The table lists the work function, surface energy and mean nearest-neighbour distance of 9 films with (001) faces, calculated with PBE in VASP 6.6.1.

```
crystal       crystal structure    film  work function (eV)  surface energy (J/m²)  mean nearest-neighbour distance (Å)
Zr2Ag(001)               I4/mmm   6.1 Å               3.719                    2.3                                 2.98
AlAg(001)              I4_1/amd   6.3 Å               4.355                    0.9                                 2.86
HfPdSi(001)                Pnma  15.2 Å               3.824                    2.3                                 2.57
NbC(001)              rock salt  11.2 Å               3.684                    1.4                                 2.18
TaSi2(001)                 Fddd   8.7 Å               4.333                    2.3                                 2.57
W2MoSi6(001)               Immm   9.7 Å               4.891                    2.7                                 2.57
Ag2Se(001)           P2_12_12_1  15.4 Å               5.021                    0.3                                 2.65
CuS(001)                   Cmcm  21.9 Å               3.734                    0.6                                 2.21
CoGe(001)                 P2_13   7.0 Å               4.488                    1.3                                 2.36
```

The table shows no clear relation between the work function and the surface energy. Averaged over the 3 crystals that contain silicon, the surface energy is 2.4 J/m². The other crystals average 1.1 J/m². The work function hardly separates Zr2Ag(001) (3.719 eV) from CuS(001) (3.734 eV), while the surface energy does: 2.3 J/m² against 0.6 J/m².